Calculated formation energy and maximum zone-centre phonon frequency without LO shift for crystals that contain tungsten

For this table I ran the unnamed code with PBEsol on 16 crystals that contain tungsten and took their formation energy and maximum zone-centre phonon frequency without LO shift from the output.

```
crystal            formation energy (eV/atom)  max. phonon at Γ, no LO shift (cm⁻¹)
ZrW3N4 (C2/m)                           -0.49                                645.78
VWO4 (I-4m2)                            -2.17                                686.04
Nb5V4W (P4/mmm)                          0.04                                250.34
Ta2W3C5 (P-6m2)                         -0.26                                733.92
W3MoN4 (P3m1)                           -0.23                                741.61
TiAlIrW (F-43m)                         -0.35                                322.10
CdWPb2O6 (Imm2)                         -1.58                                828.19
WMoSi3Ge (Amm2)                         -0.41                                415.91
W3MoO12 (Pmm2)                          -2.14                               1025.48
MgWN2 (P6_3/mmc)                        -1.05                                790.96
TiCuPtW (P4mm)                          -0.17                                262.18
ZrWO4 (Pc)                              -2.57                                694.25
VWSi2Ge2 (P4/mmm)                       -0.31                                388.35
W2MoSi6 (C222)                          -0.45                                421.81
WSnO5 (Pmc2_1)                          -1.70                               1016.79
TiCo6W (P-6m2)                          -0.23                                318.62
```

Where the formation energy is higher, the maximum zone-centre phonon frequency without LO shift is mostly lower. W3MoN4 and W2MoSi6 don't fit the trend. Although W3MoN4 has the higher formation energy (-0.23 eV/atom versus -0.45 eV/atom), its maximum zone-centre phonon frequency without LO shift is higher: 741.61 cm⁻¹ against 421.81 cm⁻¹.